For 11 crystals that contain arsenic, we calculate the band gap and effective hole mass with PBE+D3(BJ), running the calculations in VASP, and collect the results in the table below. One column, the mean atomic mass, stands apart: the formula determines it, not the calculations.

```
crystal	structure	band gap (eV)	hole mass (mₑ)	mean atomic mass (u)
Ca4AsI5	I4/mmm	1.91	0.71	87
AsPI6	R3	1.87	1.00	108
Al2AsP	R3m	1.34	0.29	40
AsPI4N2	Cm	1.22	1.41	80
SbAsSeSI2	Pm	1.21	1.00	94
HfAsI	P3m1	1.20	1.13	127
Al3SbAs2	I-4m2	1.17	0.22	59
NaBiAsBr	R3m	0.84	0.43	97
Al2Ga2InAs5	I-4m2	0.63	0.12	68
Zn2AsBr	P2	0.46	0.27	71
GaAs	zinc blende	0.41	0.07	72
```

Crystals with a larger effective hole mass mostly have a higher mean atomic mass as well. Compare Al2AsP with GaAs. The effective hole mass is larger for Al2AsP, 0.29 mₑ against 0.07 mₑ, and still the mean atomic mass of Al2AsP is lower: 40 u against 72 u.